Here we present mean nearest-neighbour distance, formation energy, minimum optical phonon frequency and maximum zone-centre phonon frequency without LO shift for 8 crystals of four elements, all calculated with PET-OMat-S in UPET 0.3.1.

| crystal | structure | mean nearest-neighbour distance (Å) | formation energy (eV/atom) | min. optical phonon at Γ (cm⁻¹) | max. phonon at Γ, no LO shift (cm⁻¹) |
|---|---|---|---|---|---|
| Hf2VCN2 | Imm2 | 2.182 | -1.302 | 132.9 | 647 |
| Zr4BS2N | P-3m1 | 2.431 | -1.462 | 95.7 | 567 |
| NaVP2S7 | C2 | 2.167 | -0.534 | 45.6 | 565 |
| Ta3Ir4MoSi4 | Pm | 2.477 | -0.744 | 89.5 | 441 |
| Ga3In4AsP6 | Cm | 2.459 | -0.289 | 57.3 | 343 |
| InFeCuMo | P4mm | 2.550 | 0.383 | 125.0 | 256 |
| In2Co3Cu3Bi2 | Pmm2 | 2.514 | 0.270 | 12.2 | 254 |
| Fe3CoNiPd | P4mm | 2.488 | 0.021 | 113.6 | 249 |

InFeCuMo shows the highest formation energy in the table, at 0.383 eV/atom, while Zr4BS2N shows the lowest, at -1.462 eV/atom. As a general tendency, the formation energy is lower in crystals whose maximum zone-centre phonon frequency without LO shift is higher. The trend does not hold for InFeCuMo and Fe3CoNiPd. Although InFeCuMo has the higher maximum zone-centre phonon frequency without LO shift (256 cm⁻¹ versus 249 cm⁻¹), its formation energy of 0.383 eV/atom is higher than the 0.021 eV/atom of Fe3CoNiPd. The maximum zone-centre phonon frequency without LO shift hardly separates Zr4BS2N (567 cm⁻¹) from NaVP2S7 (565 cm⁻¹), whereas the formation energy does (-1.462 eV/atom versus -0.534 eV/atom).